Calculated transverse speed of sound, longitudinal speed of sound and minimum optical phonon frequency of crystals that contain silicon

Using UPET, the transverse speed of sound, longitudinal speed of sound and minimum optical phonon frequency of 10 crystals that contain silicon were calculated with PET-OMAD-S. The results are set out in the table below.

```
crystal    structure  transverse speed of sound (km/s)  longitudinal speed of sound (km/s)  min. optical phonon at Γ (cm⁻¹)
Si7Ge3C4          Cm                              4.49                                7.79                             75.8
Si4GeC          P3m1                              4.22                                7.43                             84.3
Ta2SiGe3          C2                              3.14                                5.32                            111.4
Si9Sn            I-4                              3.89                                6.93                            111.7
HfNiRuSi2      I-4m2                              3.04                                5.73                            113.2
TaMoSi          Fmmm                              3.05                                5.60                            118.0
CdSiN2          P3m1                              3.39                                6.49                            118.7
Si9Ge            I-4                              4.31                                7.54                            140.2
ZrNi2Si2      I4/mmm                              3.20                                6.27                            164.6
VSiGe           I4mm                              4.27                                7.04                            219.3
```

By and large, longitudinal speed of sound and transverse speed of sound rise together in this table, with a higher longitudinal speed of sound usually meaning a higher transverse speed of sound. Compare HfNiRuSi2 with Ta2SiGe3. The longitudinal speed of sound of HfNiRuSi2 is 5.73 km/s, that of Ta2SiGe3 5.32 km/s, and yet the transverse speed of sound of HfNiRuSi2 (3.04 km/s) is lower than that of Ta2SiGe3 (3.14 km/s). Looking down the column for longitudinal speed of sound, we find the highest value for Si7Ge3C4 (7.79 km/s) and the lowest for Ta2SiGe3 (5.32 km/s).